Calculated formation energy, density and volume per atom for crystals that contain tantalum

For 12 crystals that contain tantalum, the table gives the formation energy, density and volume per atom. These values come from calculations with PBEsol, carried out in VASP.

| crystal | structure | formation energy (eV/atom) | density (g/cm³) | volume per atom (Å³) |
|---|---|---|---|---|
| Ta5W | Cmmm | -0.03 | 17.4 | 17.3 |
| Ta3Ru | Cmcm | -0.23 | 16.3 | 16.4 |
| Zr2Ta2ReW | C2/m | -0.22 | 13.6 | 18.6 |
| Ta3Nb3GaPt | R3 | -0.30 | 13.4 | 16.9 |
| Ta2Nb2C3 | I4/mmm | -0.63 | 11.2 | 12.3 |
| TaBe2 | cubic Laves | -0.19 | 9.7 | 11.3 |
| Li4TaIr3O8 | R-3m | -1.28 | 9.6 | 9.8 |
| TaNbW2Si8 | Cmm2 | -0.50 | 8.6 | 13.9 |
| TaVMo2P4 | Pmm2 | -0.85 | 8.0 | 14.2 |
| BaNaTa2O6 | P4/mmm | -2.89 | 7.9 | 13.0 |
| BaCa2Ta3O9 | P-3m1 | -2.91 | 7.7 | 13.0 |
| Y2TaNbO8 | P2 | -3.34 | 6.7 | 12.1 |

No crystal in the table exceeds Ta5W in density, which reaches 17.4 g/cm³ there, and none falls below Y2TaNbO8, at 6.7 g/cm³. On the whole, crystals with a higher formation energy also have a higher density, though the pattern is not without exceptions. One exception is TaBe2 compared with Ta3Ru. Although the formation energy of TaBe2 is higher, at -0.19 eV/atom against -0.23 eV/atom, its density of 9.7 g/cm³ is lower than the 16.3 g/cm³ of Ta3Ru. The mean density is 8.0 g/cm³ for the 4 crystals that contain oxygen and 12.3 g/cm³ for all the others.

Calculations of this kind do not show whether all of these crystals can be made, and some of them exist only on paper.